Crystals of space group P4/mcc that contain phosphorus: lattice parameter c, volume per atom and density

This table holds calculated lattice parameter c, volume per atom and density for 6 crystals of space group P4/mcc that contain phosphorus. The method was PET-OMat-S, and the program was UPET 0.3.1. The mean atomic mass is not a calculated result. It follows from the formula.

\begin{tabular}{lrrrr}
\hline
crystal & c (Å) & volume per atom (Å³) & density (g/cm³) & mean atomic mass (u) \\
\hline
Ta4CoP & 5.055 & 15.6 & 14.40 & 135.62 \\
Ti4NiP & 4.883 & 14.7 & 5.28 & 46.86 \\
Hf4NiP & 5.190 & 17.9 & 12.39 & 133.94 \\
Hf4CoP & 5.301 & 18.0 & 12.38 & 133.98 \\
CoW4P & 4.887 & 14.2 & 16.07 & 137.54 \\
Nb4CoP & 5.065 & 15.9 & 8.05 & 76.92 \\
\hline
\end{tabular}

A higher mean atomic mass usually goes with a higher density in this table. Compare Hf4CoP and Hf4NiP. Hf4CoP has the higher mean atomic mass, 133.98 u against 133.94 u. Its density, 12.38 g/cm³, is still lower than the 12.39 g/cm³ of Hf4NiP. Of all entries, CoW4P shows the highest density, 16.07 g/cm³. At the other end is Ti4NiP, with 5.28 g/cm³.